Using CP2K at the optB88-vdW level, the volume per atom and density were obtained for 13 crystals that contain antimony. They are listed below. The mean atomic mass is fixed by the formula and is not an output of the calculations.

```
crystal,volume per atom (Å³),mean atomic mass (u),density (g/cm³)
B6Sb (R-3m),10.4,26.7,4.24
Ga5BSb2N4 (P3m1),16.0,54.9,5.69
K3Sb (P6_3/mmc),42.3,59.8,2.34
BSb (wurtzite),18.7,66.3,5.89
AlIn2Sb2P (Cm),30.7,88.5,4.79
InAlSb2 (P3m1),33.4,96.3,4.79
In6Sb3AsP2 (P31m),32.3,99.3,5.11
CoSb3 (Im-3),24.6,106.1,7.15
In2SbAs (R3m),33.5,106.6,5.28
Ge2Sb2Te5 (Cm),33.4,114.1,5.67
RhSb3 (Im-3),26.8,117.0,7.26
IrSb3 (Im-3),26.8,139.4,8.63
LuPtSb (half-Heusler),23.6,163.9,11.54
```

The highest density belongs to LuPtSb (11.54 g/cm³) and the lowest to K3Sb (2.34 g/cm³). On the whole, the mean atomic mass is higher where the density is higher. The tendency does not hold for Ga5BSb2N4 and InAlSb2. Although Ga5BSb2N4 has the higher density of the two (5.69 g/cm³, 4.79 g/cm³), its mean atomic mass of 54.9 u is lower than the 96.3 u of InAlSb2. Why is InAlSb2 less dense than Ga5BSb2N4 when its atoms are heavier? They take up more room, 33.4 Å³ per atom compared with 16.0 Å³. In the series CoSb3 7.15 g/cm³, RhSb3 7.26 g/cm³, IrSb3 8.63 g/cm³, only one element changes, going down a group, and the density rises at each step. A similar density need not mean a similar mean atomic mass: Ga5BSb2N4 and Ge2Sb2Te5 have densities of 5.69 g/cm³ and 5.67 g/cm³ but mean atomic masses of 54.9 u and 114.1 u. These results say nothing about whether every crystal listed can actually be made. Some of them exist only on paper.